## Distance to the site's neighbours and change in volume per atom in niobium-doped crystals from calculations

For 9 niobium-doped crystals, the distance to the site's neighbours and change in volume per atom were calculated with CHGNet 0.3.0+D3(BJ). The calculations were done in the chgnet package. The table shows the results.

```
crystal,crystal structure,defect,mean distance to neighbours (Å),change in volume (%)
ZrGeO4,I-4m2,"Nb-doped, cell of 30 atoms",2.020,-0.4
Ba4Ta2O9,P6_3/m,"Nb-doped, cell of 30 atoms",1.908,0.2
ZrHfSi2O8,Cm,"Nb-doped, cell of 36 atoms",2.027,4.4
WMoSe3S,P3m1,"Nb-doped, cell of 24 atoms",2.562,0.8
Zr2HfTiO8,I-42m,"Nb-doped, cell of 60 atoms",2.130,-0.5
InGaZnO4,R3m,"Nb-doped, cell of 28 atoms",2.042,3.1
WMo3Se8,P-6m2,"Nb-doped, cell of 36 atoms",2.571,0.3
LaYTa2O8,P2,"Nb-doped, cell of 24 atoms",2.056,-0.1
HfTiO4,I4_1md,"Nb-doped, cell of 36 atoms",2.015,1.1
```

Knowing the distance to the site's neighbours of a crystal in this table does not help much to guess its change in volume per atom. In distance to the site's neighbours, Nb-doped ZrGeO4 and Nb-doped InGaZnO4 are very close, at 2.020 Å and 2.042 Å. In change in volume per atom, they are far apart, at −0.4 % and 3.1 %.